The table lists the mean nearest-neighbour distance, density of states near the Fermi level and density of 14 crystals of three elements, all calculated with PBE in VASP 6.6.1.

\begin{tabular}{lrrrr}
\hline
crystal & structure & mean nearest-neighbour distance (Å) & DOS within 0.2 eV of the Fermi level (states/eV per atom) & density (g/cm³) \\
\hline
FeCo2Ni2 & I4/mmm & 2.47 & 1.14 & 8.737 \\
MgCuO2 & Pmn2\_1 & 1.97 & 0.68 & 4.143 \\
ZrHfZn2 & P4mm & 2.82 & 0.67 & 8.912 \\
Ni4PtSi3 & R3 & 2.31 & 0.49 & 8.788 \\
CuAuSn8 & C222 & 2.82 & 0.45 & 7.890 \\
Al2CuRh & P4mm & 2.54 & 0.44 & 6.517 \\
SrRuO3 & I4/mcm & 2.12 & 0.44 & 6.322 \\
TaNb2Si6 & C222 & 2.58 & 0.38 & 6.721 \\
CrGeTe2 & P-3m1 & 2.90 & 0.36 & 6.189 \\
CoIrSi4 & P4/mmm & 2.35 & 0.35 & 7.103 \\
Zn6AlSb & R-3m & 2.67 & 0.35 & 6.167 \\
InAgSn & half-Heusler & 2.98 & 0.33 & 6.960 \\
LiGa2Pt & Heusler & 2.68 & 0.23 & 9.612 \\
Si2SnC5 & P3m1 & 1.75 & 0.12 & 4.396 \\
\hline
\end{tabular}

The highest density of states near the Fermi level belongs to FeCo2Ni2 (1.14 states/eV per atom) and the lowest to Si2SnC5 (0.12 states/eV per atom). No clear relation between the density and the density of states near the Fermi level appears in this table. With nearly equal density, 8.737 g/cm³ for FeCo2Ni2 and 8.788 g/cm³ for Ni4PtSi3, the two crystals differ clearly in density of states near the Fermi level: 1.14 states/eV per atom against 0.49 states/eV per atom.